# Computed mean nearest-neighbour distance and surface energy of films that contain copper

Calculated mean nearest-neighbour distance and surface energy are given here for 12 films that contain copper. The method is EAM, and the program is LAMMPS.

```
crystal,crystal structure,film,mean nearest-neighbour distance (Å),surface energy (J/m²)
CuAu(110),P4/mmm,10.1 Å,2.64,1.42
Al2Cu(100),C2/m,8.0 Å,2.62,1.38
TiCu(001),P4/nmm,11.7 Å,2.60,1.81
Al3Cu(010),R-3m,4.2 Å,2.58,1.23
Cu5Au(001),P2/m,19.3 Å,2.55,1.31
AlCu(11-20),WC type,8.3 Å,2.55,1.42
Cu3AgPt2(010),Amm2,5.5 Å,2.54,1.84
TiNiCu(110),I4mm,8.9 Å,2.53,1.62
NiCu5(001),P2/m,18.7 Å,2.53,1.46
FeCu(11-20),R-3m,8.7 Å,2.50,1.70
CoCu4(100),C2/m,7.3 Å,2.49,1.80
Al3Cu2(0001),P-3m1,10.0 Å,2.45,0.99
```

Of the crystals in the table, CuAu(110) has the largest mean nearest-neighbour distance, at 2.64 Å. The smallest mean nearest-neighbour distance belongs to Al3Cu2(0001), at 2.45 Å. The mean nearest-neighbour distance does not follow the surface energy in any clear way here.